The static permittivity and effective electron mass shown below were not measured but calculated, with PBEsol in VASP 6.6.1, for 9 crystals that contain indium.

| crystal | structure | static relative permittivity | electron mass (mₑ) |
|---|---|---|---|
| YInN2 | P3m1 | 42 | 0.1 |
| AlInO3 | R3c | 13 | 0.3 |
| Sc3Al2InN6 | P31m | 13 | 0.3 |
| GaInO3 | R3m | 12 | 0.1 |
| RbInTe2 | I4/mcm | 11 | 0.3 |
| MgIn4CdO8 | F-43m | 10 | 0.2 |
| VIn2PO8 | Amm2 | 9 | 0.5 |
| AlInB2O6 | R-3 | 9 | 0.6 |
| NaInF4 | R-3m | 9 | 0.5 |

In most cases, the crystal with the higher static permittivity of a pair is also the one whose effective electron mass is smaller, so one property tends to fall as the other rises. An exception can be found in AlInO3 and MgIn4CdO8. With 13, AlInO3 has a higher static permittivity than MgIn4CdO8 with 10, yet its effective electron mass (0.3 mₑ) is larger than the effective electron mass of MgIn4CdO8 (0.2 mₑ).